Crystals that contain gallium: band gaps

We report the band gaps of 8 crystals that contain gallium. The values were obtained from PW91 calculations in SIESTA 5.4.2. Before these calculations, the structures were relaxed with PBEsol, which is a different method. The column for mean atomic mass is derived from the formula, not from the calculations.

```
crystal          band gap (eV)  mean atomic mass (u)
Sc2GaInO6 (R3)           3.796                 37.04
GaAlN2 (Pm)              1.773                 31.18
TaGa3 (I4/mmm)           0.000                 97.53
Mg14GaW (Amm2)           0.000                 37.11
Ta2Ga3 (P4/m)            0.000                114.21
Al3GaIn2P6 (Cm)          1.410                 47.18
GaCuSe2 (I-42d)          0.293                 72.80
TiGaNiRu (P4mm)          0.000                 69.34
```

Crystals with a larger band gap tend to have a lower mean atomic mass. GaCuSe2 and Mg14GaW run against this tendency. GaCuSe2 has the larger band gap of the two (0.293 eV against 0.000 eV), yet its mean atomic mass is higher (72.80 u against 37.11 u).